The values in the table are computed ones: the lattice parameter a and density of 6 crystals of space group Fmm2 that contain nitrogen, from PET-OMat-S+D3(BJ) runs in UPET. We list the mean atomic mass as well, but it is fixed by the formula and not computed in these runs.

```
crystal     a (Å)  mean atomic mass (u)  density (g/cm³)
AlGaIn2N4    6.68                  47.8              6.0
Ti4BrN4Cl3   6.54                  36.1              3.6
B6SbN7       6.67                  20.3              3.3
InB6N7       6.36                  19.8              3.4
ScB6N7       6.05                  14.8              2.7
AlB6N7       6.33                  13.6              2.4
```

The lattice parameter a spans the range from 6.05 Å for ScB6N7 to 6.68 Å for AlGaIn2N4. The mean atomic mass and the lattice parameter a broadly move together here. Where the mean atomic mass is higher, the lattice parameter a is mostly larger too. An example that breaks the trend is Ti4BrN4Cl3, which has a higher mean atomic mass than B6SbN7 (36.1 u and 20.3 u) but a lattice parameter a that is smaller (6.54 Å and 6.67 Å).